# Crystals that contain selenium and their calculated band gap and formation energy

The following table summarizes the band gap and formation energy calculated for 10 crystals that contain selenium, where every calculation used r2SCAN in GPAW.

```
crystal     structure  band gap (eV)  formation energy (eV/atom)
SiSnSe4           I-4            2.0                     -0.4583
Zn2GaAgSe4      I-42m            1.3                     -0.6875
MnSeO4           Cmcm            1.1                     -1.1487
Cd2TeSe        Pmn2_1            0.8                     -0.6450
HfPtTe2Se2       P2/m            0.0                     -0.7160
Sn2TeSe        P4/mmm            0.0                     -0.2952
SnBi2Se4        I-4m2            0.0                     -0.3250
LiNbSe3          R-3c            0.0                     -0.8609
Sn8TeSe7         C2/m            0.0                     -0.3787
Ba2ScNbSe6      Fm-3m            0.0                     -1.6839
```

In this set of crystals, knowing the formation energy gives little indication of the band gap. The 4 crystals that contain tin have a mean formation energy of -0.3643 eV/atom, while the remaining ones average -0.9570 eV/atom.

These calculations do not establish that all of the crystals can be made. Some of them exist only on paper.